The table lists the work function and density of states near the Fermi level of 20 sheets that contain niobium. All values were calculated with PBE in CP2K. The atomic positions and cells had already been relaxed with PBE+D3(BJ).

```
crystal,form,work function (eV),DOS within 0.2 eV of the Fermi level (states/eV per atom)
NbMoSe4,3 layers,5.5,0.59
Nb2NiS5,2 layers,5.5,0.22
Nb4FeSe8,single layer,5.5,0.42
HfNbS4,single layer,5.4,0.41
NbVSnS6,single layer,5.9,0.38
TaNbS2O2,2 layers,6.1,0.41
NbSe2,3 layers,5.7,0.86
NbWSe4,2 layers,5.4,0.54
NbWTe4,single layer,4.6,0.26
NbS2,2 layers,6.2,0.82
NbSnS4,4 layers,5.8,0.43
Nb3Se2S4,2 layers,5.9,0.84
TaNbPdS6,2 layers,5.7,0.15
NbSbS4,2 layers,5.6,0.18
NbO2,3 layers,7.5,0.68
ScNbS4,2 layers,6.2,0.11
TaNbPdSe6,2 layers,5.2,0.18
NbCoTe2,single layer,4.4,0.80
NbMoS4,single layer,6.0,0.49
NbCrS4,2 layers,6.0,0.37
```

Of all crystals in the table, NbO2 has the largest work function, at 7.5 eV. The smallest work function belongs to NbCoTe2, at 4.4 eV. The work function and the density of states near the Fermi level show no clear relation in this table. Compare Nb3Se2S4 with NbCrS4. The work function is almost equal, 5.9 eV against 6.0 eV. The density of states near the Fermi level, however, is 0.84 states/eV per atom against 0.37 states/eV per atom.